The table lists maximum atomic spin moment, degree of spin polarisation near the Fermi level and density of states near the Fermi level for 12 crystals that contain ruthenium. All values were calculated with PBE in FLEUR MaX-R8.1. These calculations start from structures relaxed with PBEsol. Not every crystal listed here is known to be makeable. Some exist only as calculated structures.

<table>
<tr><th>crystal</th><th>max. spin moment of an atom (μB)</th><th>degree of spin polarisation (%)</th><th>DOS within 0.2 eV of the Fermi level (states/eV per atom)</th></tr>
<tr><td>Sr2RuSnO6 (C2/m)</td><td>1.239</td><td>99.81</td><td>0.495</td></tr>
<tr><td>CoRu3 (P-6m2)</td><td>1.238</td><td>11.92</td><td>0.893</td></tr>
<tr><td>CuAgRhRu (F-43m)</td><td>0.770</td><td>25.48</td><td>1.432</td></tr>
<tr><td>CoPtRhRu (P4mm)</td><td>1.334</td><td>23.88</td><td>1.201</td></tr>
<tr><td>Fe3RuPb4 (R3)</td><td>2.478</td><td>36.05</td><td>0.614</td></tr>
<tr><td>MnRuAs (P-62m)</td><td>3.596</td><td>36.18</td><td>0.470</td></tr>
<tr><td>Ru2ReSi (Heusler)</td><td>0.418</td><td>28.62</td><td>1.337</td></tr>
<tr><td>CoNiPtRu (Pmmm)</td><td>1.448</td><td>7.02</td><td>1.546</td></tr>
<tr><td>RuSnPb2O6 (C2/m)</td><td>1.169</td><td>97.18</td><td>0.444</td></tr>
<tr><td>CoRu2 (CdI2 type)</td><td>1.020</td><td>1.58</td><td>1.368</td></tr>
<tr><td>Ru4SiGe (P-6m2)</td><td>0.342</td><td>18.28</td><td>1.357</td></tr>
<tr><td>HgRu4Pb (P-6m2)</td><td>0.855</td><td>14.91</td><td>1.192</td></tr>
</table>

- Where the density of states near the Fermi level is higher, the degree of spin polarisation near the Fermi level is usually lower.
- One exception is CuAgRhRu. Its density of states near the Fermi level of 1.432 states/eV per atom exceeds the 0.893 states/eV per atom of CoRu3. Its degree of spin polarisation near the Fermi level, 25.48 %, is nevertheless higher than the 11.92 % of CoRu3.
- The degree of spin polarisation near the Fermi level ranges from 1.58 % for CoRu2 to 99.81 % for Sr2RuSnO6.
- The 4 crystals that contain cobalt have a mean degree of spin polarisation near the Fermi level of 11.10 %. For the others the mean is 44.56 %.